**Films with (001) faces that contain oxygen: band gap, surface energy and net spin moment per atom**

For 6 films with (001) faces that contain oxygen, the table gives the band gap, surface energy and net spin moment per atom that GPAW 26.7.0 yields at the PBE level.

| crystal | crystal structure | film | band gap (eV) | surface energy (J/m²) | net moment per atom (μB) |
|---|---|---|---|---|---|
| VO2(001) | P4_2/mnm | 4.3 Å | 0.000 | 1.43 | 0.111 |
| NiWO4(001) | P2/c | 5.0 Å | 0.264 | 0.82 | 0.333 |
| Sr2VO4(001) | I4/mmm | 6.4 Å | 0.000 | 0.61 | 0.112 |
| Sr2MnO4(001) | I4/mmm | 18.8 Å | 0.000 | 0.54 | 0.429 |
| Sr2FeO4(001) | I4/mmm | 12.4 Å | 0.000 | 0.50 | 0.477 |
| MnFeO2(001) | I4_1/amd | 6.7 Å | 0.000 | 0.43 | 2.140 |

The surface energy ranges from 0.43 J/m² for MnFeO2(001) to 1.43 J/m² for VO2(001). Where the net spin moment per atom is larger, the surface energy is usually lower. An exception is NiWO4(001), whose net spin moment per atom of 0.333 μB is larger than that of Sr2VO4(001) (0.112 μB), while its surface energy, 0.82 J/m², is higher than that of Sr2VO4(001), 0.61 J/m². The 3 crystals that contain strontium have a mean surface energy of 0.55 J/m², the others one of 0.89 J/m². Compare VO2(001) and Sr2VO4(001): the net spin moment per atom is almost equal (0.111 μB, 0.112 μB), whereas the surface energy differs clearly (1.43 J/m², 0.61 J/m²).